## Formation energy and density of states near the Fermi level of crystals that contain silicon

We calculate the formation energy and density of states near the Fermi level of 19 crystals that contain silicon with PBE, using CP2K 2026.2, and collect the results below.

```
crystal	structure	formation energy (eV/atom)	DOS within 0.2 eV of the Fermi level (states/eV per atom)
TaSi3Ge2C2	Pm	0.09	0.17
SiPb3	R3m	0.38	0.26
HfTiSi2	Pmn2_1	-0.83	0.27
CoNiRu2Si4	Pm	-0.54	0.29
TaNbSi4	F222	-0.47	0.29
TiNbSi2Ge2	F222	-0.43	0.29
LaIrSi3	I4mm	-0.80	0.32
PdIr3SiGe3	Pm	-0.39	0.32
HfTiSi3Ge	C2	-0.47	0.35
CoSi2	fluorite	-0.38	0.35
TaSiC2	R3m	0.05	0.37
Ti2SiO	Cmmm	-1.21	0.38
Pt2RuMo3Si3	P3m1	-0.14	0.38
TiPt3Si3Ge	Pm	-0.54	0.55
TaVSi2	Immm	-0.24	0.59
Nb2SiN	P4/mmm	-0.16	0.61
LaNiSi	I4_1md	-0.69	0.76
TaNiSi2	I4/mmm	-0.18	0.79
SrTiSi2	Pmc2_1	-0.27	0.85
```

We see no clear trend linking the density of states near the Fermi level to the formation energy in these data. SiPb3 tops the table in formation energy with 0.38 eV/atom. Ti2SiO sits at the bottom with -1.21 eV/atom. For the 6 crystals that contain titanium, the formation energy averages -0.62 eV/atom. The rest average -0.27 eV/atom.